For 10 crystals that contain indium, the effective electron mass and minimum direct gap were calculated with optB88-vdW in SIESTA 5.4.2. The values are given below. Geometries: relaxed earlier with PBEsol. Unlike the other columns, the mean atomic mass is fixed by the formula.

```
crystal              mean atomic mass (u)  electron mass (mₑ)  minimum direct gap (eV)
LiIn2CuTe4 (I-4)                      101               0.092                     0.73
Al6InSb5As2 (Imm2)                     74               0.113                     0.86
AlGa2In2P5 (Imm2)                      55               0.146                     1.35
GaIn3O6 (Pm)                           51               0.155                     1.08
Y3Ga2InN6 (P3m1)                       50               0.194                     0.98
Ca2In2O5 (Ima2)                        43               0.341                     1.17
AlGaIn2O6 (P-6m2)                      42               0.236                     2.13
ScInO3 (R32)                           42               0.358                     3.19
AlInO3 (C2/m)                          38               0.261                     2.15
Sc2Al2InN5 (I4/mmm)                    33               0.295                     0.82
```

The mean atomic mass and the effective electron mass tend to move in opposite directions. Against the tendency, the effective electron mass of Ca2In2O5 is larger than that of AlInO3 (0.341 mₑ against 0.261 mₑ), although Ca2In2O5 has the higher mean atomic mass (43 u against 38 u).

ScInO3 and Sc2Al2InN5 likewise depart from the tendency. The mean atomic mass of ScInO3 is higher (42 u against 33 u), but its effective electron mass, at 0.358 mₑ, is larger than the 0.295 mₑ of Sc2Al2InN5. The effective electron mass of ScInO3, 0.358 mₑ, is the largest effective electron mass in the table. At the other end stands LiIn2CuTe4 with 0.092 mₑ. A mean effective electron mass of 0.270 mₑ is found for the 5 crystals that contain oxygen, against 0.168 mₑ for the rest.